The numbers in this table are calculated, not measured: density of states near the Fermi level and mean nearest-neighbour distance for 12 crystals of three elements, from PBEsol runs in VASP.

| crystal | structure | DOS within 0.2 eV of the Fermi level (states/eV per atom) | mean nearest-neighbour distance (Å) |
|---|---|---|---|
| Ni3PtRu4 | P4/mmm | 1.4 | 2.56 |
| MgPdO2 | R-3m | 1.3 | 2.13 |
| TiNb2Ru3 | P-3m1 | 1.2 | 2.67 |
| FePb2N2 | I4/mmm | 0.6 | 2.02 |
| Cu3Hg3P4 | P-43m | 0.6 | 2.49 |
| ZnPt2Sn | F-43m | 0.5 | 2.77 |
| VMnO4 | Cmmm | 0.5 | 1.88 |
| In2PdSn2 | I4mm | 0.5 | 3.02 |
| Lu3PbC | Pm-3m | 0.4 | 2.55 |
| Y2TlP3 | P-6m2 | 0.3 | 2.80 |
| CoNi3Si4 | Pm | 0.3 | 2.26 |
| In2CO | P-6m2 | 0.1 | 2.23 |

Density of states near the Fermi level and mean nearest-neighbour distance look unrelated in this set, at least as far as we can tell from the table. Of all crystals in the table, Ni3PtRu4 has the highest density of states near the Fermi level (1.4 states/eV per atom) and In2CO the lowest density of states near the Fermi level (0.1 states/eV per atom).